**Calculated volume per atom, linear thermal expansion coefficient at 300 K, transverse speed of sound and elastic constant C44 of crystals of two elements**

For 14 crystals of two elements, the table gives the volume per atom, linear thermal expansion coefficient at 300 K, transverse speed of sound and elastic constant C44, all calculated in UPET 0.3.1 at the PET-OMAD-S level.

| crystal | volume per atom (Å³) | linear thermal expansion at 300 K (×10⁻⁶/K) | transverse speed of sound (km/s) | C44 (GPa) |
|---|---|---|---|---|
| RbBr (rock salt) | 40.1 | 44 | 1.41 | 4 |
| K3Sb (P6_3/mmc) | 41.7 | 43 | 1.65 | 4 |
| PbF2 (fluorite) | 17.1 | 35 | 1.55 | 18 |
| LaPb3 (Cu3Au type) | 29.5 | 25 | 0.90 | 18 |
| Al3Ag (R-3m) | 16.2 | 21 | 2.72 | 41 |
| ZrHg3 (Cu3Au type) | 20.7 | 16 | 1.47 | 41 |
| Zr3Au (Pm-3n) | 20.2 | 9 | 2.50 | 51 |
| VCr (CsCl type) | 11.9 | 9 | 2.26 | 16 |
| TiIr3 (Cu3Au type) | 14.1 | 8 | 3.15 | 230 |
| AlN (rock salt) | 8.3 | 8 | 7.35 | 299 |
| TaAs (I4_1md) | 17.1 | 7 | 2.71 | 89 |
| ZnS (zinc blende) | 19.2 | 6 | 2.81 | 47 |
| OsTe2 (Pa-3) | 22.0 | 6 | 2.70 | 73 |
| Si5Sn (I-4m2) | 22.1 | 2 | 3.41 | 46 |

At 7.35 km/s, the transverse speed of sound of AlN is the highest transverse speed of sound here. The lowest transverse speed of sound is that of LaPb3, at 0.90 km/s. On the whole, a higher transverse speed of sound goes along with a smaller linear thermal expansion coefficient at 300 K in this table. Not every pair fits. The transverse speed of sound of TiIr3 is higher than that of OsTe2 (3.15 km/s against 2.70 km/s), and still the linear thermal expansion coefficient at 300 K of TiIr3 is larger (8 ×10⁻⁶/K against 6 ×10⁻⁶/K). The same happens with AlN and ZnS: AlN has the higher transverse speed of sound, 7.35 km/s versus 2.81 km/s, while its linear thermal expansion coefficient at 300 K is larger, 8 ×10⁻⁶/K versus 6 ×10⁻⁶/K.